I used GPAW with PBEsol to calculate the degree of spin polarisation near the Fermi level and density of states near the Fermi level for 14 crystals that contain sulfur. The table gives the values I obtained. Before these calculations, I had relaxed the crystal structures with rev-vdW-DF2.

| crystal | degree of spin polarisation (%) | DOS within 0.2 eV of the Fermi level (states/eV per atom) |
|---|---|---|
| FeReSe2S2 (P3m1) | 35.78 | 0.83 |
| MnTeS (P-6m2) | 58.10 | 0.65 |
| PdReSe2S2 (P3m1) | 66.33 | 0.59 |
| CrSeS (P3m1) | 75.76 | 0.57 |
| FeC2S2N2 (C2/m) | 88.74 | 0.48 |
| ReSnSeS3 (P3m1) | 62.02 | 0.47 |
| CoBiSO2 (Pmm2) | 39.98 | 0.45 |
| FeNiP2S6 (C2) | 77.18 | 0.43 |
| ReSnSe2S2 (P3m1) | 48.06 | 0.43 |
| CoSbSO2 (Pmm2) | 34.48 | 0.41 |
| VWSe3S (P3m1) | 40.73 | 0.35 |
| HfVSe2S2 (P-3m1) | 46.68 | 0.32 |
| VPt2Se3S3 (P3m1) | 72.36 | 0.29 |
| VSnSe2S2 (P-3m1) | 70.73 | 0.28 |

Of all the crystals in the table, FeReSe2S2 has the highest density of states near the Fermi level (0.83 states/eV per atom) and VSnSe2S2 the lowest (0.28 states/eV per atom). Comparing the degree of spin polarisation near the Fermi level with the density of states near the Fermi level, I did not see a consistent pattern in these crystals. For the 4 crystals that contain vanadium, I got a mean density of states near the Fermi level of 0.31 states/eV per atom, compared with 0.53 states/eV per atom for all other crystals in the table.